This table gives calculated values of net spin moments per atom for 14 crystals of two elements. The calculations were done with LDA in VASP. Note for beginners: the structures were not relaxed with the same method. That step was done beforehand with PBEsol. Only the mean atomic mass column was not calculated in this way: it is taken from the formula.

```
crystal           mean atomic mass (u)  net moment per atom (μB)
VAu4 (C2/m)                      167.8                      0.00
NiPd3 (C2/c)                      94.5                      0.44
Mn3Sn (P6_3/mmc)                  70.9                      1.08
Mn2Ga5 (P4/mbm)                   65.5                      0.54
Ni7Pd (C2/m)                      64.7                      0.57
CoCu (R-3m)                       61.2                      0.70
Fe3Ge (P6_3/mmc)                  60.0                      1.45
Fe2Ni (Cmme)                      56.8                      1.61
MnFe3 (Pmma)                      55.6                      1.70
MnFe3 (Fm-3m)                     55.6                      1.71
MnS (R-3m)                        43.5                      0.00
CoS2 (Pa-3)                       41.0                      0.00
VO2 (rutile)                      27.6                      0.28
MnB2 (P6/mmm)                     25.5                      0.00
```

Knowing the mean atomic mass of a crystal in this table tells us little about its net spin moment per atom. If we pick out the 4 crystals that contain iron, their average net spin moment per atom is 1.62 μB. For the others, it is 0.36 μB.